A computational survey of density and mean nearest-neighbour distance in crystals that contain boron

Here I report calculated density and mean nearest-neighbour distance for 16 crystals that contain boron. All values come from SevenNet-0 calculations carried out in SevenNet.

\begin{tabular}{lrrr}
\hline
crystal & structure & density (g/cm³) & mean nearest-neighbour distance (Å) \\
\hline
Ag6Si2B & P-62m & 7.91 & 2.545 \\
ScAlB2N4 & Pm & 3.62 & 1.653 \\
NiB & Cmcm & 7.17 & 1.938 \\
AlGa2BN4 & Pm & 4.92 & 1.765 \\
LaB6 & Pm-3m & 4.71 & 1.860 \\
Nb5B6 & Cmmm & 7.30 & 2.108 \\
GaB3As4 & Pmm2 & 5.26 & 2.139 \\
AlB3N4 & P-43m & 3.39 & 1.645 \\
Ni2B & I4/mcm & 8.08 & 2.124 \\
Ga2InBN4 & Cm & 5.99 & 1.804 \\
ScB4N5 & R3m & 3.69 & 1.579 \\
FeCoB2 & Pmn2\_1 & 7.24 & 1.949 \\
AlBN2 & P3m1 & 3.31 & 1.644 \\
AlBN2 & C2 & 2.98 & 1.558 \\
ScAl2BN4 & Pm & 3.34 & 1.755 \\
Cr2WB3 & Amm2 & 9.67 & 2.007 \\
\hline
\end{tabular}

I find the highest density for Cr2WB3 and the lowest for AlBN2 (C2), at 9.67 g/cm³ and 2.98 g/cm³ respectively. As a rule, though not without exceptions, the crystals with a higher density are also those whose mean nearest-neighbour distance is larger. Compare ScB4N5 and ScAl2BN4. The density of ScB4N5 is higher (3.69 g/cm³ against 3.34 g/cm³), but its mean nearest-neighbour distance is smaller (1.579 Å against 1.755 Å), contrary to the tendency. Among the crystals, 8 contain nitrogen. Their mean density is 3.91 g/cm³, compared with 7.17 g/cm³ for the others.